# Calculated band gaps for crystals of space group Cm that contain silicon

The workflow computed band gaps for 9 crystals of space group Cm that contain silicon. It used LAK as the method and VASP 6.6.1 as the program. The results are collected in the following table. PBE was used for an earlier relaxation of the crystal structures. The mean atomic mass is not a calculated result. It follows directly from the chemical formula.

| crystal | band gap (eV) | mean atomic mass (u) |
|---|---|---|
| Sc2TiSiO7 | 4.62 | 25 |
| HfTiSi8C10 | 1.59 | 29 |
| Si6GeSnC8 | 1.56 | 28 |
| Si7Ge3 | 0.97 | 41 |
| Si3Ge4Sn3 | 0.59 | 73 |
| ZrHfTi2Si8 | 0.00 | 49 |
| Si3Ge2SnC2 | 0.00 | 47 |
| Pt8Si7Ge | 0.00 | 114 |
| TaSi3Ge2C2 | 0.00 | 54 |

Consider the 6 crystals that contain germanium. Their band gap averages 0.52 eV. The remaining crystals average 2.07 eV. Crystals with a higher mean atomic mass mostly have a smaller band gap. Si3Ge4Sn3 and Si3Ge2SnC2 are an example of an exception. Although the mean atomic mass of Si3Ge4Sn3 is higher, at 73 u against 47 u, its band gap is larger, at 0.59 eV against 0.00 eV.